Overview of distance to the site's neighbours, maximum gap near the Fermi level and change in volume per atom in hydrogen-doped crystals

Each of the 14 hydrogen-doped crystals in the table was calculated with PBEsol in the unnamed plane-wave code, and the columns give the resulting distance to the site's neighbours, maximum gap near the Fermi level and change in volume per atom.

| crystal | crystal structure | defect | mean distance to neighbours (Å) | max. gap near the Fermi level (eV) | change in volume (%) |
|---|---|---|---|---|---|
| SrSiO3 | C2/c | H-doped, cell of 30 atoms | 1.52 | 4.68 | 1.849 |
| ThO2 | fluorite | H-doped, cell of 24 atoms | 2.43 | 4.02 | -0.023 |
| Al3GaO6 | Cm | H-doped, cell of 40 atoms | 2.14 | 3.90 | 1.887 |
| Y2Si2O7 | P2_1/m | H-doped, cell of 44 atoms | 1.76 | 3.38 | -0.308 |
| BaZrO3 | cubic perovskite | H-doped, cell of 40 atoms | 2.17 | 3.24 | 0.049 |
| SiO2 | P4_12_12 | H-doped, cell of 48 atoms | 1.80 | 3.21 | 3.028 |
| HfGeO4 | P6_3mc | H-doped, cell of 36 atoms | 1.94 | 3.14 | 0.670 |
| Bi2SiO5 | Cmc2_1 | H-doped, cell of 32 atoms | 1.52 | 2.59 | 1.339 |
| CdSO4 | Pmn2_1 | H-doped, cell of 24 atoms | 1.56 | 2.46 | 2.882 |
| LaCuO2 | R-3m | H-doped, cell of 32 atoms | 1.51 | 1.98 | -0.466 |
| AlCuO2 | P6_3/mmc | H-doped, cell of 32 atoms | 1.95 | 1.81 | 0.352 |
| In2O3 | R-3c | H-doped, cell of 40 atoms | 2.32 | 1.52 | 0.934 |
| ScInCu2O4 | C2/m | H-doped, −0.75% biaxial strain in the (001) plane, cell of 32 atoms | 1.53 | 1.03 | 0.842 |
| Cs2O | Pnnm | H-doped, cell of 24 atoms | 2.95 | 0.32 | 10.331 |

The maximum gap near the Fermi level ranges from 0.32 eV for H-doped Cs2O to 4.68 eV for H-doped SrSiO3. The maximum gap near the Fermi level does not follow the change in volume per atom in any clear way here. The mean maximum gap near the Fermi level is 1.61 eV among the 3 crystals that contain copper and 2.95 eV among the others.